## Crystals that contain boron: calculated density of states near the Fermi level, degree of spin polarisation near the Fermi level and net spin moment per atom

We used Quantum ESPRESSO with LDA to calculate the density of states near the Fermi level, degree of spin polarisation near the Fermi level and net spin moment per atom of 10 crystals that contain boron, and the table summarizes what came out. All structures were relaxed with PBEsol before these calculations.

| crystal | DOS within 0.2 eV of the Fermi level (states/eV per atom) | degree of spin polarisation (%) | net moment per atom (μB) |
|---|---|---|---|
| FePdB2 (Imma) | 0.6 | 47.4 | 0.18 |
| FeB (Cmcm) | 0.8 | 57.5 | 0.54 |
| MnMoB2 (I-4m2) | 0.4 | 13.8 | 0.41 |
| MnCoB2 (Pmn2_1) | 0.6 | 42.0 | 0.46 |
| FeNiB2 (Imma) | 0.5 | 35.9 | 0.17 |
| CrB2 (P6/mmm) | 0.9 | 41.7 | 0.13 |
| FePtB2 (I-4m2) | 0.6 | 70.2 | 0.17 |
| FeCoB2 (I-4m2) | 0.6 | 42.8 | 0.37 |
| FeCo3B4 (Pm) | 0.6 | 42.7 | 0.10 |
| FeCoB2 (Pmn2_1) | 0.7 | 67.5 | 0.26 |

We see no clear connection between the net spin moment per atom and the degree of spin polarisation near the Fermi level among these crystals. Across the table, the net spin moment per atom ranges from 0.10 μB for FeCo3B4 to 0.54 μB for FeB.